**Crystals of space group P3m1 that contain nitrogen: formation energy and minimum direct gap**

Listed below are 14 crystals of space group P3m1 that contain nitrogen. Their formation energy and minimum direct gap were calculated in the unnamed plane-wave code with r2SCAN.

```
crystal     formation energy (eV/atom)  minimum direct gap (eV)
AlIn4BN6                        -0.172                    0.384
GaInN2                          -0.292                    0.669
Ga5In3N8                        -0.366                    0.742
AlGa2In3N6                      -0.437                    0.544
MgGeN2                          -0.503                    0.645
ScIn3N4                         -0.546                    0.882
Al3In2BN6                       -0.712                    0.585
YGa2N3                          -0.799                    1.790
AlGaBN3                         -0.865                    3.815
AlBPN                           -0.874                    1.661
Ga3AlN4                         -0.894                    2.801
Y3Ga2InN6                       -0.959                    1.243
YAl2Ga3N6                       -1.020                    2.591
Sc3Ga5N8                        -1.050                    2.482
```

Of all entries, AlIn4BN6 has the highest formation energy and Sc3Ga5N8 the lowest formation energy, with -0.172 eV/atom and -1.050 eV/atom. Crystals with a higher formation energy mostly have a smaller minimum direct gap. Ga5In3N8 and Al3In2BN6 go against this. Ga5In3N8 has the higher formation energy (-0.366 eV/atom against -0.712 eV/atom) but a larger minimum direct gap (0.742 eV against 0.585 eV). Likewise, AlGaBN3 has a higher formation energy than Y3Ga2InN6 (-0.865 eV/atom against -0.959 eV/atom) but a larger minimum direct gap (3.815 eV against 1.243 eV). For AlGaBN3 and AlBPN, formation energy is nearly equal at -0.865 eV/atom and -0.874 eV/atom, yet minimum direct gap is 3.815 eV and 1.661 eV.